# Crystals of space group I4/mmm and their calculated Sommerfeld coefficient and maximum lasting d-shell moment

Calculated values of the Sommerfeld coefficient and maximum lasting d-shell moment for 8 crystals of space group I4/mmm are summarized below. The calculations used PBEsol+DMFT as implemented in w2dynamics. Prior to these calculations, the structures were relaxed with PBEsol. The DMFT results are for the paramagnetic state at 600 K. The column for the mean atomic mass is derived from the formula rather than from the calculations.

| crystal | mean atomic mass (u) | Sommerfeld coefficient γ (mJ/(K²·mol of atoms)) | max. lasting moment of a d shell (μB) |
|---|---|---|---|
| FeP | 43.4 | 11.2 | 1.1 |
| V8Cr | 51.1 | 4.5 | 0.3 |
| FeCo8 | 58.6 | 11.8 | 1.7 |
| Nd2CuO4 | 59.4 | 0.4 | 0.2 |
| Gd2CuO4 | 63.1 | 0.5 | 0.2 |
| Lu2CuO4 | 68.2 | 0.5 | 0.2 |
| LaRu2Ge2 | 97.3 | 1.1 | 0.1 |
| Hf8Cr | 164.4 | 4.4 | 0.8 |

Of all entries, FeCo8 shows the largest Sommerfeld coefficient and Nd2CuO4 the smallest, at 11.8 mJ/(K²·mol of atoms) and 0.4 mJ/(K²·mol of atoms) respectively. The maximum lasting d-shell moment and the Sommerfeld coefficient broadly rise together: a larger maximum lasting d-shell moment usually goes with a larger Sommerfeld coefficient.

Nd2CuO4 runs against this trend. Its maximum lasting d-shell moment is larger than that of LaRu2Ge2 (0.2 μB against 0.1 μB), yet its Sommerfeld coefficient is smaller (0.4 mJ/(K²·mol of atoms) against 1.1 mJ/(K²·mol of atoms)). Taking only the 3 crystals that contain copper, the mean Sommerfeld coefficient comes to 0.5 mJ/(K²·mol of atoms). Over all other entries it is 6.6 mJ/(K²·mol of atoms).